Worked example with films that contain oxygen and their surface energy, ionisation energy and electron affinity

In this example we computed the surface energy, ionisation energy and electron affinity of 8 films that contain oxygen. Every calculation used optB88-vdW and was run in SIESTA.

| crystal | crystal structure | film | surface energy (J/m²) | ionisation energy (eV) | electron affinity (eV) |
|---|---|---|---|---|---|
| HfO2(010) | P2_12_12 | 7.7 Å | 2.9 | 3.9 | 1.6 |
| Rh2O3(0001) | R-3c | 9.2 Å | 1.6 | 5.2 | 4.7 |
| CuAgO(100) | P4_322 | 4.4 Å | 0.9 | 5.4 | 5.1 |
| ZrO2(001) | I4_1/amd | 8.0 Å | 1.4 | 5.9 | 2.8 |
| ZnO(10-10) | wurtzite | 5.7 Å | 1.2 | 6.0 | 4.4 |
| Cd2SnO4(010) | Pbam | 15.2 Å | 1.2 | 6.1 | 5.6 |
| CdSnO3(100) | C2/m | 11.6 Å | 0.8 | 7.0 | 6.3 |
| SiO2(100) | P4_2/mnm | 4.2 Å | 1.6 | 9.1 | 4.7 |

Next we compared the electron affinity with the surface energy. Crystals with a larger electron affinity mostly had a lower surface energy, though not in every case. The trend breaks for Rh2O3(0001) and ZrO2(001). Although the electron affinity of Rh2O3(0001) is larger (4.7 eV, compared with 2.8 eV for ZrO2(001)), the surface energy of Rh2O3(0001) is higher (1.6 J/m², compared with 1.4 J/m²). Looking down the electron affinity column, we found the largest value for CdSnO3(100) (6.3 eV) and the smallest for HfO2(010) (1.6 eV).